**Crystals that contain aluminium, calculated volume per atom, density and formation energy**

Quantum ESPRESSO calculations with PBE provided the volume per atom, density and formation energy of the 11 crystals that contain aluminium in the table. Values of the mean atomic mass were not calculated but follow from the composition stated in the formula.

\begin{tabular}{lrrrr}
\hline
crystal & volume per atom (Å³) & density (g/cm³) & formation energy (eV/atom) & mean atomic mass (u) \\
\hline
LaAl2Ga2 (P-3m1) & 23.1 & 4.77 & -0.3358 & 66 \\
La2AlCo2As (P4mm) & 21.2 & 6.51 & -0.5607 & 83 \\
Al4SbAs2N (Pm) & 20.7 & 3.94 & -0.3726 & 49 \\
AlAg (P-3m1) & 17.1 & 6.55 & -0.0212 & 67 \\
YAlO3 (Cc) & 15.1 & 3.61 & -3.1919 & 33 \\
Al3Cu3Pt2 (P-6m2) & 15.1 & 9.11 & -0.4556 & 83 \\
AlCuIr2 (P3m1) & 13.9 & 14.17 & -0.1328 & 119 \\
NbAlCo2 (P4/mmm) & 12.8 & 7.68 & -0.3505 & 59 \\
Sc4AlIn2N7 (Imm2) & 11.5 & 5.49 & -1.0922 & 38 \\
BaZrAl2O6 (P4/mmm) & 10.8 & 5.82 & -2.8255 & 38 \\
Al2CO (P-6m2) & 10.7 & 3.18 & -1.1959 & 20 \\
\hline
\end{tabular}

In general, the mean atomic mass is higher where the formation energy is higher. NbAlCo2 departs from this tendency: its formation energy is higher than that of La2AlCo2As (-0.3505 eV/atom against -0.5607 eV/atom), yet its mean atomic mass is lower (59 u against 83 u). Averaged over the 3 crystals that contain oxygen, the formation energy is -2.4044 eV/atom. Over the other crystals it is -0.4152 eV/atom.